## Computed values of transverse speed of sound, longitudinal speed of sound and elastic constant C13 for crystals of space group P-4m2

Calculations with PBE in VASP gave the transverse speed of sound, longitudinal speed of sound and elastic constant C13 of 12 crystals of space group P-4m2, which are collected in this table.

\begin{tabular}{lrrr}
\hline
crystal & transverse speed of sound (km/s) & longitudinal speed of sound (km/s) & C13 (GPa) \\
\hline
Cd2SeS & 1.8 & 3.8 & 43 \\
ZnCdSe2 & 1.9 & 3.8 & 42 \\
TiSiC2 & 4.2 & 8.7 & 128 \\
GaInP2 & 3.0 & 5.2 & 49 \\
GaInN2 & 3.3 & 6.1 & 114 \\
AlInP2 & 3.3 & 5.8 & 53 \\
ZnBeS2 & 3.7 & 6.5 & 60 \\
MgZnO2 & 3.3 & 6.6 & 108 \\
GaInAs2 & 2.4 & 4.3 & 39 \\
Ga2SbAs & 2.5 & 4.3 & 35 \\
InBP2 & 3.6 & 6.2 & 62 \\
NbGe2Sn & 1.0 & 3.4 & 51 \\
\hline
\end{tabular}

Crystals with a higher elastic constant C13 mostly had a higher longitudinal speed of sound as well. One counterexample was NbGe2Sn, whose elastic constant C13 of 51 GPa was higher than that of GaInAs2, at 39 GPa. Its longitudinal speed of sound, 3.4 km/s, was nevertheless lower than the 4.3 km/s found for GaInAs2. The values for Cd2SeS and Ga2SbAs did not follow the tendency either. The elastic constant C13 was 43 GPa for Cd2SeS and 35 GPa for Ga2SbAs, so it was higher for Cd2SeS, and yet the longitudinal speed of sound of Cd2SeS, at 3.8 km/s, was lower than the 4.3 km/s of Ga2SbAs. The elastic constant C13 decreased at every step down the group in the series GaInN2 114 GPa, GaInP2 49 GPa, GaInAs2 39 GPa.